The minimum direct gap, elastic constant C12 and elastic constant C13 of crystals that contain cadmium

The table below gives the minimum direct gap, elastic constant C12 and elastic constant C13 of 8 crystals that contain cadmium. All values come from PBE+D3 calculations carried out in SIESTA.

\begin{tabular}{lrrr}
\hline
crystal & minimum direct gap (eV) & C12 (GPa) & C13 (GPa) \\
\hline
Ga2CdSe4 (I-4) & 1.40 & 27.81 & 30.5 \\
HgCdTe2 (P-4m2) & 0.18 & 32.07 & 46.4 \\
Mg2CdHg2S5 (I-4m2) & 1.12 & 41.53 & 54.1 \\
CdHgS2 (P-4m2) & 0.40 & 48.59 & 64.0 \\
ZnCdSeS (P3m1) & 0.81 & 51.37 & 49.9 \\
Zn3CdSe4 (P3m1) & 1.00 & 52.30 & 42.4 \\
Zn3CdO4 (P3m1) & 0.28 & 87.16 & 94.4 \\
CdSnO3 (R32) & 0.39 & 136.88 & 88.8 \\
\hline
\end{tabular}

- Among these crystals, CdSnO3 has the highest elastic constant C12, 136.88 GPa, and Ga2CdSe4 the lowest, 27.81 GPa.
- Crystals with a higher elastic constant C13 mostly have a higher elastic constant C12 as well.
- Compare Mg2CdHg2S5 with Zn3CdSe4. The elastic constant C13 of Mg2CdHg2S5 is higher (54.1 GPa against 42.4 GPa), while its elastic constant C12 is lower (41.53 GPa against 52.30 GPa).
- The mean elastic constant C12 is 40.73 GPa among the 3 crystals that contain mercury and 71.10 GPa among the others.